The table below lists the band gap, ionisation energy and electron affinity of 10 films with (110) faces, as calculated with HSE06@PBE in GPAW. The crystal structures had been relaxed with PBEsol before these calculations were made.

| crystal | crystal structure | film | band gap (eV) | ionisation energy (eV) | electron affinity (eV) |
|---|---|---|---|---|---|
| CsF(110) | rock salt | 8.4 Å | 6.2 | 6.8 | 0.7 |
| Rb2Se3(110) | Cmc2_1 | 18.7 Å | 1.6 | 4.5 | 2.9 |
| AlAs(110) | zinc blende | 18.1 Å | 1.6 | 5.7 | 4.2 |
| KInS2(110) | I-42d | 7.6 Å | 3.2 | 5.8 | 2.6 |
| ZrGeTe4(110) | Cmc2_1 | 3.8 Å | 1.8 | 5.3 | 3.5 |
| In5Bi2Sb3(110) | – | 12 Å, Bi at the surface | 1.0 | 4.4 | 3.4 |
| MgO(110) | – | 12 Å, Mg at the surface | 3.7 | 6.0 | 2.3 |
| Rb4HCl3(110) | P4/mmm | 16.1 Å | 3.8 | 4.6 | 0.8 |
| Si(110) | C2/m | 13.9 Å, H-capped | 1.6 | 5.0 | 3.4 |
| GeSe2(110) | I-42d | 6.1 Å | 2.0 | 6.0 | 4.1 |

Of the crystals listed, CsF(110) has the largest band gap (6.2 eV), while In5Bi2Sb3(110) has the smallest band gap (1.0 eV). On the whole, a larger electron affinity is accompanied by a smaller band gap, though some exceptions occur. If GeSe2(110) is compared with Rb2Se3(110), the tendency is seen to be reversed. The electron affinity of GeSe2(110) (4.1 eV) is larger than that of Rb2Se3(110) (2.9 eV), whereas its band gap (2.0 eV) is larger than that of Rb2Se3(110) (1.6 eV).